Project table of crystals that contain titanium with net spin moment per atom and degree of spin polarisation near the Fermi level

We ran AM05 calculations in SIESTA on 6 crystals that contain titanium and collected their net spin moment per atom and degree of spin polarisation near the Fermi level in the table below. The mean atomic mass column is taken from the formula, not from any of the runs.

| crystal | structure | net moment per atom (μB) | degree of spin polarisation (%) | mean atomic mass (u) |
|---|---|---|---|---|
| HfTi2VN4 | P2/m | 0.017 | 0.1 | 47.6 |
| Ti2CoCu | P4mm | 0.098 | 16.4 | 54.6 |
| TiCu | CsCl type | 0.118 | 1.7 | 55.7 |
| TiBO3 | R-3c | 0.200 | 100.0 | 21.3 |
| TiFeSb | half-Heusler | 0.311 | 64.5 | 75.2 |
| Ti2FeRuO6 | R3 | 0.400 | 92.6 | 34.9 |

Of all the entries, TiBO3 has the highest degree of spin polarisation near the Fermi level, at 100.0 %, and HfTi2VN4 has the lowest, at 0.1 %. Crystals with a higher degree of spin polarisation near the Fermi level tend to have a larger net spin moment per atom as well, though this is a tendency and not a strict rule. Take Ti2CoCu (degree of spin polarisation near the Fermi level 16.4 %, net spin moment per atom 0.098 μB) and TiCu (degree of spin polarisation near the Fermi level 1.7 %, net spin moment per atom 0.118 μB). The first has the higher degree of spin polarisation near the Fermi level, but its net spin moment per atom is smaller, which goes against the trend.